**Calculated lattice parameter a and lattice parameter b of crystals of space group Fmm2 that contain arsenic**

This table collects the lattice parameter a and lattice parameter b of 7 crystals of space group Fmm2 that contain arsenic. The values come from PET-MAD-S 1.6 calculations carried out in UPET 0.3.1.

| crystal | a (Å) | b (Å) |
|---|---|---|
| Al2Ga2Sb3As | 8.53 | 8.54 |
| Ga3InSb2As2 | 8.45 | 8.51 |
| Al2Ga2SbAs3 | 8.20 | 8.21 |
| Al2Ga2As3P | 7.96 | 7.96 |
| Al2Ga2AsP3 | 7.81 | 7.81 |
| Mg6BiSbAs2 | 8.69 | 9.29 |
| GaIn3Sb2As2 | 8.73 | 8.81 |

A larger lattice parameter a generally goes with a larger lattice parameter b. The trend does not hold for GaIn3Sb2As2 against Mg6BiSbAs2. Although GaIn3Sb2As2 has a larger lattice parameter a, 8.73 Å compared with 8.69 Å, its lattice parameter b of 8.81 Å is smaller than the 9.29 Å of Mg6BiSbAs2.